# Computed band gaps for crystals that contain mercury

For 21 crystals that contain mercury, we calculated the band gaps. The calculations used PBE0 and were carried out in VASP. Before these calculations, the structures had already been relaxed with r2SCAN. No calculation was needed for the mean atomic mass. The chemical formula fixes it.

```
crystal	band gap (eV)	mean atomic mass (u)
Mg2BeCd2HgS6 (Pm)	3.38	56.28
Mg2BeCd2HgSe6 (Pm)	2.75	79.74
Mg2BeCd2HgTe6 (Pm)	2.57	104.05
Mg2ZnCd2HgTe6 (P1)	2.34	108.75
Zn2HgSe2S (Imm2)	2.03	86.89
MgHgSe2 (P6_3mc)	1.80	95.71
Cd3HgSe4 (Pm)	1.76	106.71
MgHgSe2 (R3m)	1.76	95.71
ZnHg3SeS3 (Pm)	1.60	105.29
CdHgSeS (P222_1)	1.57	106.01
Cu2HgSiTe4 (Aem2)	1.56	108.27
Cd2HgTe2S (Imm2)	1.52	118.78
CdHgSeS (Ima2)	1.52	106.01
Zn2CdHg5Se4S4 (Amm2)	1.44	105.64
Ag2HgSnS4 (Ama2)	1.34	82.91
MgHgSe2 (P3m1)	1.22	95.71
HgS (wurtzite)	1.08	116.33
Hg4Te3Se (P-43m)	0.77	158.02
Hg3TeSeS (Imm2)	0.66	140.07
CdHg4Se5 (Imm2)	0.58	130.96
CdHg4Te5 (Imm2)	0.57	155.28
```

Of all the crystals here, Mg2BeCd2HgS6 has the largest band gap, at 3.38 eV. CdHg4Te5 has the smallest, at 0.57 eV. The mean atomic mass and the band gap mostly pull in opposite directions. A higher mean atomic mass usually comes with a smaller band gap.

Mg2ZnCd2HgTe6 and Ag2HgSnS4 go against this tendency. Mg2ZnCd2HgTe6 has the higher mean atomic mass, 108.75 u against 82.91 u. Yet its band gap is larger, 2.34 eV against 1.34 eV. Cd3HgSe4 and MgHgSe2 (P3m1) also go against the trend. Cd3HgSe4 has the higher mean atomic mass, at 106.71 u against 95.71 u. Yet its band gap of 1.76 eV is larger than the 1.22 eV of MgHgSe2 (P3m1). A similar mean atomic mass does not guarantee a similar band gap. Mg2BeCd2HgTe6 and Zn2CdHg5Se4S4 show this, with mean atomic mass values of 104.05 u and 105.64 u but band gap values of 2.57 eV and 1.44 eV.